Table of Debye temperature, maximum zone-centre phonon frequency without LO shift and elastic constant C12 for crystals of space group I4/mmm

The Debye temperature, maximum zone-centre phonon frequency without LO shift and elastic constant C12 in this table belong to 11 crystals of space group I4/mmm and result from calculations with MACE-MPA-0 in MACE 0.3.16. The mean atomic mass is not a result of the calculations. It follows directly from the formula.

| crystal | elastic Debye temperature (K) | mean atomic mass (u) | max. phonon at Γ, no LO shift (cm⁻¹) | C12 (GPa) |
|---|---|---|---|---|
| Ca2ZnCl2O2 | 373.1 | 35 | 552.3 | 84 |
| HfTa2C3 | 596.4 | 96 | 640.3 | 231 |
| Mn2FeCo2 | 482.9 | 57 | 231.8 | 35 |
| Al3Fe2 | 618.9 | 39 | 364.7 | 118 |
| HfCr2N3 | 409.4 | 54 | 433.9 | 193 |
| InAu2 | 132.7 | 170 | 140.5 | 76 |
| Fe2NiPt | 365.5 | 91 | 223.6 | 153 |
| SrMnPb2 | 132.9 | 139 | 150.8 | 23 |
| NbAl5Pt2 | 377.7 | 77 | 322.0 | 96 |
| Ba3Zr2Te7 | 170.1 | 124 | 176.6 | 23 |
| Ti2InCu | 324.4 | 69 | 234.1 | 84 |

In general, a higher elastic constant C12 goes with a higher maximum zone-centre phonon frequency without LO shift in this table. Compare Fe2NiPt and Ca2ZnCl2O2: the elastic constant C12 is 153 GPa for Fe2NiPt and 84 GPa for Ca2ZnCl2O2, while the maximum zone-centre phonon frequency without LO shift is 223.6 cm⁻¹ and 552.3 cm⁻¹. So Fe2NiPt has the higher elastic constant C12 but a lower maximum zone-centre phonon frequency without LO shift.